### Computed longitudinal speed of sound, minimum direct gap and elastic constant C44 for a set of crystals of space group P-3m1

For 7 crystals of space group P-3m1, the longitudinal speed of sound, minimum direct gap and elastic constant C44 were computed with PBE using GPAW 26.7.0, and the results are collected in the following table.

\begin{tabular}{lrrr}
\hline
crystal & longitudinal speed of sound (km/s) & minimum direct gap (eV) & C44 (GPa) \\
\hline
Pb3SeS2 & 3.4 & 0.4 & 42 \\
Ag3I2Br & 2.7 & 1.0 & 10 \\
Mg2GeO4 & 6.9 & 3.3 & 59 \\
Rb3I2Br & 2.3 & 3.7 & 8 \\
Tl2SnF6 & 2.3 & 4.4 & 5 \\
K2SnF6 & 3.2 & 5.3 & 4 \\
Cs2SnF6 & 2.6 & 5.5 & 7 \\
\hline
\end{tabular}

The minimum direct gaps range from 0.4 eV for Pb3SeS2 to 5.5 eV for Cs2SnF6. An inverse relation between minimum direct gap and elastic constant C44 is observed: a larger minimum direct gap mostly goes with a lower elastic constant C44. A counterexample is Mg2GeO4, whose minimum direct gap (3.3 eV) is larger than that of Pb3SeS2 (0.4 eV) but whose elastic constant C44 (59 GPa) is higher than the value for Pb3SeS2 (42 GPa). The 3 crystals that contain tin have a mean minimum direct gap of 5.1 eV, against 2.1 eV for the rest.